Calculated product of resistivity and mean free path, mean nearest-neighbour distance and basal-plane Drude plasma energy for crystals that contain platinum

The unnamed code was used with r2SCAN for all entries. The table holds product of resistivity and mean free path, mean nearest-neighbour distance and basal-plane Drude plasma energy. It covers 12 crystals that contain platinum.

```
crystal   structure  resistivity × mean free path (×10⁻¹⁶ Ω m²)  mean nearest-neighbour distance (Å)  basal-plane Drude plasma energy (eV)
Pt2Rh        I4/mmm                                       3.560                               2.7286                                   8.1
CuPtIrRu       P3m1                                       6.221                               2.6281                                   7.1
AgPt2        I4/mmm                                       7.056                               2.7594                                   6.7
PtTe      NiAs type                                       8.409                               2.8152                                   6.4
Pt4SiGe      P4/mmm                                      11.490                               2.4792                                   5.9
CuPt4Ir        I422                                      12.570                               2.5627                                   2.9
NbPt2        I4/mmm                                      13.478                               2.7486                                   4.6
TaPt2        I4/mmm                                      14.342                               2.7400                                   4.8
Ga3Pt2        P-3m1                                      15.257                               2.5230                                   6.0
SrGa2Pt3     P6/mmm                                      15.774                               2.6863                                   3.2
Al2PtRu      P4/mmm                                      20.133                               2.6063                                   4.8
NiPtGe       P4/nmm                                      28.800                               2.3907                                   3.7
```

Pt2Rh has the highest basal-plane Drude plasma energy in the table, at 8.1 eV. CuPt4Ir has the lowest, at 2.9 eV. The basal-plane Drude plasma energy tends to go against the product of resistivity and mean free path. Crystals whose product of resistivity and mean free path is larger mostly have a basal-plane Drude plasma energy that is lower. Al2PtRu and CuPt4Ir break this trend. Al2PtRu has the larger product of resistivity and mean free path of the two, 20.133 ×10⁻¹⁶ Ω m² against 12.570 ×10⁻¹⁶ Ω m². Yet its basal-plane Drude plasma energy is higher: 4.8 eV against 2.9 eV.